Below are formation energy, Drude plasma energy and product of resistivity and mean free path of 6 crystals of space group Pmmm. They come from PBEsol calculations run in VASP.

| crystal | formation energy (eV/atom) | Drude plasma energy (eV) | resistivity × mean free path (×10⁻¹⁶ Ω m²) |
|---|---|---|---|
| Al5Cu | -0.0282 | 9.9 | 6.44 |
| Al5Ag | -0.0128 | 9.4 | 6.90 |
| Fe2CoPt | -0.0591 | 5.9 | 6.94 |
| TiTaAl2 | -0.3258 | 5.1 | 9.96 |
| AlCoNiIr | -0.3351 | 4.9 | 6.96 |
| AlCo2Ni | -0.1792 | 4.7 | 8.04 |

Al5Ag has the highest formation energy in the table, at -0.0128 eV/atom. AlCoNiIr has the lowest, at -0.3351 eV/atom. Crystals with a higher Drude plasma energy mostly have a higher formation energy as well. The tendency does not hold for Al5Cu and Al5Ag. Al5Cu has a higher Drude plasma energy (9.9 eV vs. 9.4 eV). Its formation energy is nonetheless lower (-0.0282 eV/atom vs. -0.0128 eV/atom).